The table below lists the volume per atom and band gap of 9 crystals of four elements, calculated with r2SCAN in VASP.

| crystal | structure | volume per atom (Å³) | band gap (eV) |
|---|---|---|---|
| Zn2Cd2SnTe5 | Cm | 33.7 | 1.34 |
| AlGaIn4Sb6 | Pm | 33.1 | 0.19 |
| AlIn2BSb4 | Pmm2 | 29.0 | 0.00 |
| ZrHfTi2Se8 | C222 | 25.0 | 0.00 |
| LaLu2ScS6 | Pmn2_1 | 22.9 | 2.29 |
| Ga3InAs2P2 | Pm | 22.8 | 1.17 |
| BaTi2PbO6 | Pmm2 | 12.9 | 2.43 |
| Sc3Al3In2N8 | Cm | 10.7 | 2.27 |
| MgHfAl2O6 | P-3m1 | 10.4 | 2.66 |

Although their band gaps were close, 2.29 eV for LaLu2ScS6 and 2.27 eV for Sc3Al3In2N8, the volume per atom differed clearly: 22.9 Å³ against 10.7 Å³. Crystals with a larger band gap mostly had a smaller volume per atom, though not in every case. The trend did not hold for Zn2Cd2SnTe5 and ZrHfTi2Se8: Zn2Cd2SnTe5 had the larger band gap (1.34 eV, against 0.00 eV for ZrHfTi2Se8), but its volume per atom, 33.7 Å³, was larger than that of ZrHfTi2Se8, 25.0 Å³.